# Crystals that contain sulfur: band gap and elastic constant C11

This table holds calculated band gap and elastic constant C11 for 14 crystals that contain sulfur. The method is PBE, and the program is Quantum ESPRESSO 7.5.

| crystal | structure | band gap (eV) | C11 (GPa) |
|---|---|---|---|
| MgS | zinc blende | 3.36 | 70.02 |
| Sr3Se2S | P-6m2 | 2.23 | 73.33 |
| Mg4ZnS5 | I4/m | 1.86 | 139.99 |
| BaS | rock salt | 2.22 | 90.44 |
| Mg4Al6SO12 | I-43m | 4.07 | 139.43 |
| Ba3Se2S | P-6m2 | 2.13 | 57.99 |
| Mg3HgS4 | P3m1 | 1.23 | 79.90 |
| ZnPbS2 | R-3m | 0.21 | 85.32 |
| CaZnCdS3 | P3m1 | 1.51 | 69.31 |
| LiInS | P4/mmm | 0.00 | 62.25 |
| CaZrS3 | R32 | 1.49 | 96.20 |
| PtPb3S8 | R-3m | 0.26 | 51.34 |
| LaS | rock salt | 0.00 | 191.81 |
| KNbS3 | R3m | 0.52 | 77.24 |

The highest elastic constant C11 belongs to LaS (191.81 GPa), the lowest to PtPb3S8 (51.34 GPa). In this table, elastic constant C11 and band gap show no clear relation. Elastic constant C11 barely separates Mg4ZnS5 from Mg4Al6SO12 (139.99 GPa, 139.43 GPa). Band gap does: 1.86 eV against 4.07 eV.